Listed below are 7 crystals of space group P-62m that contain germanium with their net spin moment per atom, lattice parameter c and degree of spin polarisation near the Fermi level. These are calculated values, obtained with PBEsol in the unnamed plane-wave code.

```
crystal   net moment per atom (μB)  c (Å)  degree of spin polarisation (%)
VFeGe                        0.522  3.246                            32.41
AlFe6Ge2                     1.321  2.658                            40.94
Fe6Ge2B                      1.388  2.944                            36.23
TaFeGe                       0.021  3.732                             1.70
HfMnGe                       0.689  3.767                            16.37
FeMoGe                       0.634  3.695                             3.60
CrFeGe                       0.918  3.322                            66.23
```

At 3.767 Å, the lattice parameter c of HfMnGe is the largest in the table. That of AlFe6Ge2, at 2.658 Å, is the smallest. There is a general tendency for the lattice parameter c to be smaller where the degree of spin polarisation near the Fermi level is higher. An exception can be seen in CrFeGe, whose degree of spin polarisation near the Fermi level (66.23 %) is higher than that of Fe6Ge2B (36.23 %), while its lattice parameter c (3.322 Å) is larger than that of Fe6Ge2B (2.944 Å).